A table of minimum direct gap, ionisation energy and electron affinity for films that contain magnesium

The 9 films that contain magnesium in the following table are characterised by their minimum direct gap, ionisation energy and electron affinity, each value being the result of a calculation with PBE0@PBE in GPAW 26.7.0. It should be said that the structures were not relaxed in these calculations but had been relaxed beforehand with PBEsol.

| crystal | crystal structure | film | minimum direct gap (eV) | ionisation energy (eV) | electron affinity (eV) |
|---|---|---|---|---|---|
| MgWO4(001) | P2/c | 4.9 Å | 7.027 | 9.35 | 2.324 |
| Mg2SnO4(010) | Pbam | 14.7 Å | 5.531 | 8.40 | 2.980 |
| MgTa2O6(001) | P4_2/mnm | 18.4 Å | 5.405 | 9.14 | 3.739 |
| MgZnO2(11-20) | R3m | 6.5 Å | 4.650 | 7.48 | 2.914 |
| MgZnSe2(11-20) | P3m1 | 4.1 Å | 4.607 | 7.32 | 2.715 |
| Mg3Zn2O5(001) | Immm | 15.0 Å | 3.768 | 6.10 | 2.333 |
| MgZn2Te2Se(100) | Imm2 | 6.4 Å | 3.506 | 6.27 | 3.017 |
| Sr2MgH6(10-10) | P-3m1 | 14.1 Å | 3.126 | 3.83 | 0.707 |
| MgCd3O4(010) | Amm2 | 13.0 Å | 2.279 | 7.06 | 4.782 |

Among these crystals the minimum direct gap is largest for MgWO4(001), at 7.027 eV, and smallest for MgCd3O4(010), at 2.279 eV. Comparing the minimum direct gap with the ionisation energy, one finds that the two mostly rise together, a larger minimum direct gap going with a higher ionisation energy in most of the table. The tendency does not hold everywhere. Compared with MgCd3O4(010), Mg3Zn2O5(001) has the larger minimum direct gap (3.768 eV against 2.279 eV) but an ionisation energy that is lower, 6.10 eV against 7.06 eV.